**Record of density of states near the Fermi level and Fermi velocity for crystals of three elements**

For 11 crystals of three elements, the density of states near the Fermi level and Fermi velocity were calculated with LDA using Quantum ESPRESSO 7.5. The results are tabulated below. Structures used here came from an earlier relaxation with PBEsol. The mean atomic mass in the table was not calculated in these runs. It follows from the formula.

```
crystal           mean atomic mass (u)  DOS within 0.2 eV of the Fermi level (states/eV per atom)  mean Fermi velocity (×10⁵ m/s)
TaWC2 (R-3m)                      97.2                                                      0.372                            7.45
Hg2SeS (P4/mmm)                  128.1                                                      0.485                            6.23
TaInO2 (R-3m)                     81.9                                                      0.441                            6.06
CdPbTe2 (R-3m)                   143.7                                                      0.157                            5.08
TiRu2W (P4/mmm)                  108.5                                                      0.723                            4.52
LaMnAu2 (P4/mmm)                 146.9                                                      0.675                            4.30
Fe2PdPt (Cmmm)                   103.3                                                      0.672                            4.26
Fe2NiPt (R-3m)                    91.4                                                      0.881                            3.54
FeNi2Pt (R-3m)                    92.1                                                      1.049                            3.25
Fe2SbTe (P-6m2)                   90.3                                                      0.835                            3.20
CuRuMo2 (P4mm)                    89.1                                                      1.018                            2.59
```

A higher Fermi velocity tended to go with a lower density of states near the Fermi level in this table. Hg2SeS and CdPbTe2 were one exception. Although Hg2SeS had the higher Fermi velocity (6.23 ×10⁵ m/s, against 5.08 ×10⁵ m/s for CdPbTe2), its density of states near the Fermi level of 0.485 states/eV per atom was higher than the 0.157 states/eV per atom of CdPbTe2. Another exception was found for TiRu2W and Fe2PdPt. TiRu2W showed a higher Fermi velocity than Fe2PdPt, 4.52 ×10⁵ m/s against 4.26 ×10⁵ m/s, while its density of states near the Fermi level was higher, 0.723 states/eV per atom against 0.672 states/eV per atom.